The band gap, volume per atom and density of crystals that contain bromine from calculation

All values in the table were calculated with AM05 in SIESTA 5.4.2 and give the band gap, volume per atom and density of 7 crystals that contain bromine.

```
crystal     structure  band gap (eV)  volume per atom (Å³)  density (g/cm³)
Mg2AsBr         P-6m2            0.5                 26.49            3.188
Cs2InCuBr6      Fm-3m            0.0                 30.93            4.958
BaSbBr           Fdd2            0.0                 38.43            4.882
Rb3CrBr6       I4/mmm            1.1                 39.80            3.287
Mg2PBr          P-6m2            0.7                 25.02            2.647
Mg6As2PBr3        R32            0.6                 26.00            3.015
K2PtBr6         Fm-3m            1.0                 31.21            4.450
```

In the table, the largest volume per atom belongs to Rb3CrBr6 (39.80 Å³) and the smallest volume per atom to Mg2PBr (25.02 Å³). As a tendency, a larger volume per atom is found together with a higher density.

Compared with Rb3CrBr6, Cs2InCuBr6 has the higher density (4.958 g/cm³ against 3.287 g/cm³), yet its volume per atom is smaller, at 30.93 Å³ against 39.80 Å³. Densities were obtained by dividing the mean atomic mass (u) by the volume per atom (Å³) and multiplying by 1.6605 to convert to g/cm³. For Cs2InCuBr6 and BaSbBr, the density is almost the same (4.958 g/cm³, 4.882 g/cm³), while the volume per atom differs clearly (30.93 Å³, 38.43 Å³).